## Computed surface energy, density of states near the Fermi level and mean nearest-neighbour distance across films with (10-11) faces

Calculations with PBE in the unnamed code give the surface energy, density of states near the Fermi level and mean nearest-neighbour distance of 9 films with (10-11) faces, collected in the table below.

| crystal | crystal structure | film | surface energy (J/m²) | DOS within 0.2 eV of the Fermi level (states/eV per atom) | mean nearest-neighbour distance (Å) |
|---|---|---|---|---|---|
| Co6MoSi6(10-11) | P6/mmm | 11.0 Å | 2.1 | 0.76 | 2.327 |
| Ni4Pd(10-11) | R-3m | 4.5 Å | 2.0 | 1.86 | 2.396 |
| NbFe6Ge6(10-11) | P6/mmm | 7.7 Å | 1.4 | 0.95 | 2.472 |
| FeCu4(10-11) | R-3m | 6.6 Å | 1.7 | 0.54 | 2.487 |
| PtAs2(10-11) | P-3m1 | 15.7 Å | 0.5 | 0.48 | 2.503 |
| Pt3Te4(10-11) | R-3m | 10.4 Å | 0.7 | 0.53 | 2.630 |
| Ga3Ge2(10-11) | R-3m | 7.9 Å | 0.3 | 0.41 | 2.744 |
| Sn4As3(10-11) | R-3m | 7.2 Å | 0.4 | 0.30 | 2.779 |
| Zr(10-11) | hcp | 19.7 Å | 1.6 | 1.25 | 3.122 |

As a rule, the surface energy falls as the mean nearest-neighbour distance rises in this table. Not every pair fits. With a mean nearest-neighbour distance of 3.122 Å, Zr(10-11) is ahead of PtAs2(10-11) at 2.503 Å, but its surface energy of 1.6 J/m² is higher than the 0.5 J/m² of PtAs2(10-11). In mean nearest-neighbour distance, FeCu4(10-11) and PtAs2(10-11) hardly differ (2.487 Å and 2.503 Å), yet the surface energy of FeCu4(10-11) is 1.7 J/m² while that of PtAs2(10-11) is 0.5 J/m².